Here are the density of states near the Fermi level, surface energy and mean nearest-neighbour distance of 9 films with (010) faces, as obtained from PBE calculations with GPAW 26.7.0.

```
crystal,crystal structure,film,DOS within 0.2 eV of the Fermi level (states/eV per atom),surface energy (J/m²),mean nearest-neighbour distance (Å)
CoNiGe2(010),Pmc2_1,6.0 Å,0.5,1.8,2.31
PdPtSiGe(010),Pmc2_1,18.5 Å,0.4,1.6,2.45
ZrTiSi2(010),Pmc2_1,10.4 Å,0.7,2.3,2.53
Ru2AsP(010),Pmc2_1,13.0 Å,0.5,1.9,2.30
W2Mo(010),Cmmm,14.3 Å,0.9,3.7,2.70
HfTiSi2(010),Pmc2_1,10.3 Å,0.7,2.3,2.52
W3Si4Ge2(010),Fmm2,13.9 Å,0.6,1.9,2.57
CoAgAs4(010),P2_1/c,9.0 Å,0.5,0.5,2.35
Si6GeC(010),Cm,5.6 Å,0.3,1.2,2.11
```

Si6GeC(010) sits at the low end with a mean nearest-neighbour distance of 2.11 Å, and W2Mo(010) at the high end with 2.70 Å. There is a tendency for the density of states near the Fermi level to be higher where the mean nearest-neighbour distance is larger. Compare PdPtSiGe(010) with CoNiGe2(010): at 2.45 Å against 2.31 Å, the mean nearest-neighbour distance of PdPtSiGe(010) is larger, while its density of states near the Fermi level of 0.4 states/eV per atom is lower than the 0.5 states/eV per atom of CoNiGe2(010).